Calculated degree of spin polarisation near the Fermi level, density and maximum atomic spin moment of crystals of space group C2/m

All entries are calculated values: the degree of spin polarisation near the Fermi level, density and maximum atomic spin moment of 9 crystals of space group C2/m, computed with PBEsol using VASP.

```
crystal     degree of spin polarisation (%)  density (g/cm³)  max. spin moment of an atom (μB)
Na2CoNiO4                             98.81             4.97                              0.81
Ni2Cu2Ru                              19.71            10.01                              0.93
Li2VNiS4                              31.00             3.56                              1.12
CoCu3                                 55.85             9.34                              1.38
Li2VCoS4                              73.54             3.62                              1.53
FeNi4                                 72.30             9.16                              2.62
MnFeCo2Ni4                            14.30             9.06                              2.76
FeNi4Pd2                              73.53            10.08                              2.91
Mn2ZnNi4Ge                             1.38             8.68                              3.21
```

The density ranges from 3.56 g/cm³ for Li2VNiS4 to 10.08 g/cm³ for FeNi4Pd2. Neither a rising nor a falling trend of the maximum atomic spin moment with the density can be identified in these data. For Ni2Cu2Ru and FeNi4Pd2, the density is almost the same (10.01 g/cm³ versus 10.08 g/cm³), whereas the maximum atomic spin moment differs clearly (0.93 μB versus 2.91 μB).